## Computed volume per atom and density of crystals that contain nitrogen

The values of volume per atom and density in the table come from rev-vdW-DF2 calculations in CP2K on 13 crystals that contain nitrogen. Unlike the other columns, the mean atomic mass depends only on the formula.

```
crystal   structure  mean atomic mass (u)  volume per atom (Å³)  density (g/cm³)
TiN       rock salt                 30.94                  9.51              5.4
Ti4C3N        Pm-3m                 30.19                  9.94              5.0
AlB2N3         Amm2                 15.10                 10.15              2.5
Hf3TiN4      P4/mmm                 79.92                 11.09             12.0
AlBN2         P-62m                 16.45                 11.19              2.4
SiGe5N8         I-4                 35.95                 11.36              5.3
TaVN             Cm                 81.97                 11.94             11.4
W3N8           Cmmm                 60.33                 12.06              8.3
AlN           P-6m2                 20.49                 12.25              2.8
GaIn3N4        R-3m                 58.78                 12.27              8.0
Ge3Sn3N8        P-6                 49.01                 14.69              5.5
SrZn2N2        P2/m                 49.28                 15.02              5.4
CaLuH2N       P-6m2                 46.21                 20.05              3.8
```

A higher mean atomic mass tends to go with a higher density in this set. One exception involves CaLuH2N and TiN. The mean atomic mass of CaLuH2N is higher (46.21 u against 30.94 u), but its density is lower (3.8 g/cm³ against 5.4 g/cm³). With a volume per atom of 20.05 Å³ against 9.51 Å³, the atoms of CaLuH2N take up more room than those of TiN. This outweighs their greater mass and makes CaLuH2N the less dense crystal. The density reaches its maximum for Hf3TiN4 (12.0 g/cm³) and its minimum for AlBN2 (2.4 g/cm³). The mean density reaches 2.6 g/cm³ among the 3 crystals that contain aluminium and 7.0 g/cm³ among the rest.